The entries of the following table give the minimum direct gaps of 11 crystals that contain phosphorus, as computed with HSE06 in the unnamed plane-wave code. All structures entering these calculations had previously been relaxed with PBE. Of the quantities in the table, the mean atomic mass is the one that follows from the formula rather than from a calculation.

\begin{tabular}{lrrr}
\hline
crystal & structure & mean atomic mass (u) & minimum direct gap (eV) \\
\hline
Rb2P3 & Fmmm & 52.8 & 1.4 \\
Li4CuAgP2 & R3m & 32.6 & 1.5 \\
Na3PO4 & I-42m & 20.5 & 5.7 \\
GaInAsP & P-4m2 & 72.6 & 1.0 \\
GaInSbP & R3m & 84.3 & 0.5 \\
Al2AsP & P3m1 & 40.0 & 2.6 \\
Ga2AsP & R3m & 61.3 & 1.6 \\
Al5Sb2P3 & R3m & 47.1 & 1.1 \\
Al4SbAsP2 & R3m & 45.8 & 1.3 \\
Al2Ga2As3P & R3m & 56.1 & 1.8 \\
Al5As2P3 & R3m & 37.8 & 2.9 \\
\hline
\end{tabular}

- On the whole, the mean atomic mass runs against the minimum direct gap, with crystals of larger minimum direct gap mostly showing a lower mean atomic mass.
- Comparing Ga2AsP with Al5Sb2P3 shows a departure from the tendency: Ga2AsP has the larger minimum direct gap (1.6 eV versus 1.1 eV) but the higher mean atomic mass (61.3 u versus 47.1 u).
- Taking the 3 crystals that contain antimony as one group, their mean minimum direct gap comes to 1.0 eV, against 2.3 eV for all other crystals in the table.